# Computed gap between filled and empty levels and maximum atomic spin moment for point defects in crystals that contain oxygen

The table below lists the gap between filled and empty levels and maximum atomic spin moment of 10 point defects in crystals that contain oxygen. I calculated all values with HSE06+D3(BJ)-ATM in the unnamed code. All structures were first relaxed with PBE, and I used them as they were.

| crystal | crystal structure | defect | gap between filled and empty levels (eV) | max. spin moment of an atom (μB) |
|---|---|---|---|---|
| ZnCd3O4 | P-43m | Zn vacancy, cell of 31 atoms | 0.00 | 0.4 |
| Li2TaNbO6 | R3 | Nb vacancy, cell of 39 atoms | 0.00 | 0.9 |
| TaNbO5 | P2_1/m | Nb interstitial, cell of 29 atoms | 0.17 | 0.6 |
| Y2Si2O7 | C2/m | Y interstitial, cell of 34 atoms | 0.59 | 0.1 |
| ZrTiN2O | Cc | N vacancy (site 1 of 2), cell of 29 atoms | 0.64 | 0.5 |
| Al2O3 | C2/m | Al vacancy (6-fold site), cell of 29 atoms | 0.83 | 0.6 |
| NaTi2BiO6 | C2/m | F-doped, cell of 30 atoms | 1.16 | 0.1 |
| HfSiO4 | I4_1/amd | Si vacancy, cell of 35 atoms | 1.21 | 0.8 |
| Mg2As2O7 | C2/m | Si-doped, cell of 33 atoms | 1.73 | 0.4 |
| GeO2 | C2/m | V-doped, cell of 36 atoms | 2.75 | 0.7 |

In this table I find no clear relation between the maximum atomic spin moment and the gap between filled and empty levels.